# Crystals of space group Cm: transverse speed of sound and Poisson's ratio

We now look at 13 crystals of space group Cm. Their transverse speed of sound and Poisson's ratio, as given below, come from MACE-MPA-0 calculations carried out in MACE.

| crystal | transverse speed of sound (km/s) | Poisson's ratio |
|---|---|---|
| Co2CuPt | 2.57 | 0.313 |
| Si2Ge3Sn | 2.57 | 0.296 |
| WMo2Si5Ge | 4.72 | 0.216 |
| Ga2In4AsP5 | 2.60 | 0.306 |
| AlIn5As2P4 | 2.47 | 0.319 |
| AlGa3InSbAs4 | 2.33 | 0.292 |
| Zn3Cd5S8 | 2.15 | 0.338 |
| Ta3V3B8 | 4.77 | 0.232 |
| Zn3CuO4 | 2.36 | 0.386 |
| TaSi3Ge2C2 | 2.68 | 0.318 |
| AlGa3In2AsP5 | 2.93 | 0.293 |
| Cd2MoSiO7 | 2.54 | 0.339 |
| HfCrCN | 3.38 | 0.280 |

For the transverse speed of sound, the two extremes are Ta3V3B8, at 4.77 km/s, and Zn3Cd5S8, at 2.15 km/s. Crystals with a higher transverse speed of sound mostly have a lower Poisson's ratio, although this is a tendency rather than a strict rule. Compare TaSi3Ge2C2 with AlGa3InSbAs4. Although the transverse speed of sound of TaSi3Ge2C2 (2.68 km/s) is higher than that of AlGa3InSbAs4 (2.33 km/s), the Poisson's ratio of TaSi3Ge2C2 (0.318) is higher than that of AlGa3InSbAs4 (0.292). We should keep in mind that these results do not show whether each crystal can be made. Some are known only from calculations.